## Calculated values of density of states near the Fermi level, distance to the site's neighbours and change in volume per atom for nitrogen-doped crystals that contain germanium

We calculated the density of states near the Fermi level, distance to the site's neighbours and change in volume per atom of 8 nitrogen-doped crystals that contain germanium with PBE, using the unnamed plane-wave code, and collect the results in the table below.

```
crystal,crystal structure,defect,DOS within 0.4 eV of the Fermi level (states/eV per atom),mean distance to neighbours (Å),change in volume (%)
Si3GeSn2C4,P3m1,"N-doped, cell of 40 atoms",0.128,2.14,0.27
Si3Ge2SnC2,P3m1,"N-doped, cell of 32 atoms",0.114,1.68,2.42
Si2GeC,P3m1,"N-doped, cell of 48 atoms",0.178,2.09,1.04
SnGeSiC,R3m,"N-doped, cell of 28 atoms",0.126,1.83,0.55
Si3Ge3Sn2C2,Cm,"N-doped, cell of 30 atoms",0.159,1.82,0.29
Si3GeC2,I-4m2,"N-doped, cell of 30 atoms",0.219,1.93,-0.71
Ga13Ge2,R-3m,"N-doped, cell of 30 atoms",0.361,1.77,-0.66
Si2GeSnC2,P3m1,"N-doped, cell of 36 atoms",0.187,1.83,0.21
```

Among the crystals considered, N-doped Ga13Ge2 has the highest density of states near the Fermi level (0.361 states/eV per atom), whereas N-doped Si3Ge2SnC2 has the lowest density of states near the Fermi level (0.114 states/eV per atom). A higher density of states near the Fermi level is, for most of the crystals, accompanied by a smaller change in volume per atom. This trend is not without exceptions. N-doped Si2GeC has a higher density of states near the Fermi level than N-doped Si3GeSn2C4 (0.178 states/eV per atom against 0.128 states/eV per atom), yet its change in volume per atom is larger (1.04 % against 0.27 %). A mean density of states near the Fermi level of 0.143 states/eV per atom is found for the 5 crystals that contain tin, and one of 0.253 states/eV per atom for all others.